# Crystals that contain selenium: density, maximum zone-centre phonon frequency without LO shift and minimum optical phonon frequency

The table below lists the density, maximum zone-centre phonon frequency without LO shift and minimum optical phonon frequency of 10 crystals that contain selenium, all calculated with rVV10 in the unnamed code.

```
crystal	structure	density (g/cm³)	max. phonon at Γ, no LO shift (cm⁻¹)	min. optical phonon at Γ (cm⁻¹)
Ti3SeS5	R3	3.51	341.56	85
Zr3SeS5	R3	4.00	304.76	59
H16Se2C11	P-1	1.89	3029.55	34
Pt3SnSe4S4	P2/m	7.34	310.39	30
Mo2Te3Se	P3m1	7.18	295.49	23
TaWSe4	P-6m2	8.50	277.81	19
CrMo3Se4S4	P3m1	5.57	435.21	18
Ge3SnTe2Se2	Pm	5.47	189.12	16
PtSn3Se8	P-3m1	6.41	228.78	16
SnSe	Cmcm	5.82	155.00	-55
```

On the whole, minimum optical phonon frequency and maximum zone-centre phonon frequency without LO shift go together here: where the minimum optical phonon frequency is higher, the maximum zone-centre phonon frequency without LO shift is usually higher too. Counterexample: Zr3SeS5, minimum optical phonon frequency 59 cm⁻¹, maximum zone-centre phonon frequency without LO shift 304.76 cm⁻¹, against CrMo3Se4S4, minimum optical phonon frequency 18 cm⁻¹, maximum zone-centre phonon frequency without LO shift 435.21 cm⁻¹. The minimum optical phonon frequency is higher for Zr3SeS5, the maximum zone-centre phonon frequency without LO shift lower. For maximum zone-centre phonon frequency without LO shift, the extremes are H16Se2C11 (3029.55 cm⁻¹), with the highest value, and SnSe (155.00 cm⁻¹), with the lowest value. The table lists phonon frequencies. Those with a minus sign are imaginary, so a structure that has one is not stable in this form.